We begin with a table of 10 chromium-doped crystals and their maximum atomic spin moment, change in volume per atom and gap between filled and empty levels. The values come from calculations with r2SCAN, carried out in the unnamed plane-wave code.

```
crystal  crystal structure                      defect  max. spin moment of an atom (μB)  change in volume (%)  gap between filled and empty levels (eV)
ZnTe           zinc blende  Cr-doped, cell of 32 atoms                             3.846                  0.52                                     0.000
ZnS                 P6_3mc  Cr-doped, cell of 36 atoms                             3.469                  0.48                                     0.000
MnSnO3                 R-3  Cr-doped, cell of 40 atoms                             4.157                 -2.37                                     0.000
GaCuSe2              I-42d  Cr-doped, cell of 32 atoms                             3.965                  1.49                                     0.000
GaN            zinc blende  Cr-doped, cell of 54 atoms                             2.440                  0.20                                     0.000
Hf3N4                I-43d  Cr-doped, cell of 28 atoms                             2.031                 -0.44                                     0.112
CuSbS2                Pnma  Cr-doped, cell of 32 atoms                             3.733                  1.05                                     0.294
Si                 diamond  Cr-doped, cell of 54 atoms                             2.611                  0.31                                     0.310
Ta2O5                 Cmmm  Cr-doped, cell of 28 atoms                             0.946                 -1.77                                     1.188
HfO2              P4_2/nmc  Cr-doped, cell of 24 atoms                             1.730                 -2.48                                     2.500
```

Crystals with a larger maximum atomic spin moment tend to have a smaller gap between filled and empty levels. Cr-doped CuSbS2 and Cr-doped GaN are one example that goes against this tendency. Cr-doped CuSbS2 has the larger maximum atomic spin moment (3.733 μB against 2.440 μB), but its gap between filled and empty levels is larger: 0.294 eV against 0.000 eV. If we take the 3 crystals that contain oxygen, their mean gap between filled and empty levels is 1.229 eV. For the remaining crystals it is 0.102 eV.